Calculated Fermi velocity, density of states near the Fermi level and volume per atom for crystals of space group I4/mmm

Here we look at 9 crystals of space group I4/mmm. For each one, the table gives the Fermi velocity, density of states near the Fermi level and volume per atom as calculated with r2SCAN using GPAW 26.7.0.

| crystal | mean Fermi velocity (×10⁵ m/s) | DOS within 0.2 eV of the Fermi level (states/eV per atom) | volume per atom (Å³) |
|---|---|---|---|
| Cu | 11.360 | 0.29 | 11.56 |
| NbNi3 | 4.214 | 0.40 | 12.07 |
| ZnCu2 | 11.486 | 0.28 | 12.21 |
| CdCu2 | 11.530 | 0.28 | 14.31 |
| Cu3Pb | 9.264 | 0.27 | 15.14 |
| W2Mo | 7.386 | 0.47 | 15.88 |
| NbAs2 | 8.368 | 0.45 | 16.73 |
| PtGe2 | 7.073 | 0.49 | 17.12 |
| Zr2Cd | 3.588 | 0.79 | 22.14 |

Looking down the column, Zr2Cd has the largest volume per atom in the table (22.14 Å³), while Cu has the smallest (11.56 Å³). Next, compare volume per atom and density of states near the Fermi level. In this table, a larger volume per atom usually goes along with a higher density of states near the Fermi level. Looking closely, Cu3Pb and Cu do not fit the pattern. The volume per atom is 15.14 Å³ for Cu3Pb and 11.56 Å³ for Cu, while the density of states near the Fermi level is 0.27 states/eV per atom for Cu3Pb and 0.29 states/eV per atom for Cu, so the density of states near the Fermi level of Cu3Pb is lower. Here is another way to group the data. Taking only the 4 crystals that contain copper, the mean volume per atom is 13.30 Å³. All the others give 16.79 Å³.